The following table holds calculated mean nearest-neighbour distance, lattice parameter c and band gap for 12 crystals with the wurtzite structure. The calculations used rev-vdW-DF2 and were run in VASP.

| crystal | mean nearest-neighbour distance (Å) | c (Å) | band gap (eV) |
|---|---|---|---|
| HgBr | 2.8021 | 9.49 | 0.000 |
| HgF | 2.4332 | 8.22 | 0.000 |
| YCl | 2.6943 | 9.32 | 0.000 |
| InN | 2.1726 | 5.76 | 0.000 |
| SnSe | 2.8733 | 6.15 | 0.677 |
| ZnO | 1.9886 | 5.27 | 0.748 |
| GeS | 2.4782 | 5.56 | 0.868 |
| AlSb | 2.6837 | 7.21 | 0.973 |
| GaN | 1.9570 | 5.22 | 1.801 |
| BeS | 2.1045 | 5.66 | 3.627 |
| AlN | 1.8964 | 5.00 | 4.188 |
| BN | 1.5645 | 4.22 | 5.191 |

The largest mean nearest-neighbour distance in the table belongs to SnSe, the smallest mean nearest-neighbour distance to BN. As a tendency, the lattice parameter c is larger in those crystals whose mean nearest-neighbour distance is larger. The tendency does not hold for SnSe and HgF. Although SnSe has a larger mean nearest-neighbour distance (2.8733 Å, compared with 2.4332 Å), its lattice parameter c is smaller: 6.15 Å against 8.22 Å. For YCl and AlSb, the mean nearest-neighbour distance is almost the same (2.6943 Å and 2.6837 Å), while the lattice parameter c is 9.32 Å for the first and 7.21 Å for the second. For BN 1.5645 Å, AlN 1.8964 Å, GaN 1.9570 Å, InN 2.1726 Å, the mean nearest-neighbour distance increases each time the changing element is replaced by the one below it in the group.